**Computed change in volume per atom, maximum gap near the Fermi level and maximum atomic spin moment for point defects in crystals that contain silicon**

The table below lists the change in volume per atom, maximum gap near the Fermi level and maximum atomic spin moment of 6 point defects in crystals that contain silicon, all calculated with r2SCAN in the unnamed plane-wave code.

```
crystal    crystal structure                      defect  change in volume (%)  max. gap near the Fermi level (eV)  max. spin moment of an atom (μB)
ScInSi2O7                 C2  Mg-doped, cell of 44 atoms                -0.589                               4.344                               0.1
SiO2                   I-42d                    12.5% Bi                 6.318                               4.004                               0.2
Si5GeN8                  I-4                      10% Al                 1.488                               3.836                               0.1
SiGeSnN4              P2_1/m                       25% B                -3.828                               1.848                               0.3
BaSi2                   Pnma  Au-doped, cell of 48 atoms                 0.154                               0.379                               0.1
Ni2SiO4               spinel                     12.5% C                 0.731                               0.300                               1.7
```

SiO2 with 12.5% Bi has the largest change in volume per atom in the table, at 6.318 %, and SiGeSnN4 with 25% B has the smallest change in volume per atom, at -3.828 %. Knowing the maximum gap near the Fermi level of a crystal in this set says little about its change in volume per atom.